### Calculated shear modulus, elastic constant C13, maximum zone-centre phonon frequency without LO shift and transverse speed of sound of crystals that contain ruthenium

Calculated values of shear modulus, elastic constant C13, maximum zone-centre phonon frequency without LO shift and transverse speed of sound for 9 crystals that contain ruthenium follow. Method: PET-OMat-S. Program: UPET 0.3.1.

| crystal | shear modulus (GPa) | C13 (GPa) | max. phonon at Γ, no LO shift (cm⁻¹) | transverse speed of sound (km/s) |
|---|---|---|---|---|
| CoNiRu (I4mm) | 112 | 145 | 252.67 | 3.3 |
| NiRu3 (P-6m2) | 137 | 155 | 271.65 | 3.5 |
| Al7CuRu8 (I4/mmm) | 97 | 155 | 342.09 | 3.4 |
| Ir3Ru3W2 (P-6m2) | 179 | 181 | 240.85 | 3.2 |
| Al6Cu2Ru (P-3m1) | 36 | 73 | 298.66 | 2.9 |
| CoCu2Ru (P3m1) | 76 | 98 | 270.08 | 2.8 |
| Co3RuSi3Ge (R3) | 94 | 133 | 402.01 | 3.5 |
| Cu3Ru (R-3m) | 69 | 98 | 246.44 | 2.7 |
| TiPtRuSi2 (I-4m2) | 64 | 121 | 566.02 | 2.7 |

The elastic constant C13 ranges from 73 GPa for Al6Cu2Ru to 181 GPa for Ir3Ru3W2. Where the shear modulus is higher, the elastic constant C13 is mostly higher as well. The tendency fails for CoCu2Ru compared with TiPtRuSi2: shear modulus 76 GPa against 64 GPa, yet elastic constant C13 98 GPa against 121 GPa, so its elastic constant C13 is lower despite its higher shear modulus. Mean elastic constant C13: 106 GPa for the 4 crystals that contain copper, 147 GPa for the rest.